Electron affinity and minimum direct gap for films that contain selenium

For 9 films that contain selenium, the table gives the electron affinity and minimum direct gap, as calculated with HSE06 in VASP. Before these calculations, the structures had been relaxed with PBE.

| crystal | crystal structure | film | electron affinity (eV) | minimum direct gap (eV) |
|---|---|---|---|---|
| MgPbSeS(11-20) | R3m | 4.0 Å | 2.61 | 3.474 |
| PbSe(110) | rock salt | 4.4 Å | 3.05 | 2.369 |
| GaCuSe2(110) | I-42d | 4.0 Å | 3.44 | 2.806 |
| ZnSe(110) | zinc blende | 8.1 Å | 3.48 | 2.897 |
| GeSnTeSe(11-20) | R3m | 14.9 Å | 4.08 | 0.898 |
| Hg2SeS(10-10) | P6_3mc | 3.8 Å | 4.60 | 1.318 |
| ZnCdHgSe3(11-20) | P3m1 | 6.4 Å | 4.08 | 2.071 |
| Ca2TeSe(11-20) | R-3m | 8.7 Å | 2.32 | 2.665 |
| Cd3TeSeS(11-20) | P3m1 | 6.6 Å | 3.81 | 2.319 |

Of all entries, MgPbSeS(11-20) has the largest minimum direct gap and GeSnTeSe(11-20) the smallest: 3.474 eV and 0.898 eV. Minimum direct gap and electron affinity mostly run opposite: a larger minimum direct gap usually means a smaller electron affinity. Counterexample: ZnSe(110) and PbSe(110). Minimum direct gap: 2.897 eV and 2.369 eV. Electron affinity: 3.48 eV and 3.05 eV. So ZnSe(110) has the larger minimum direct gap and yet the larger electron affinity.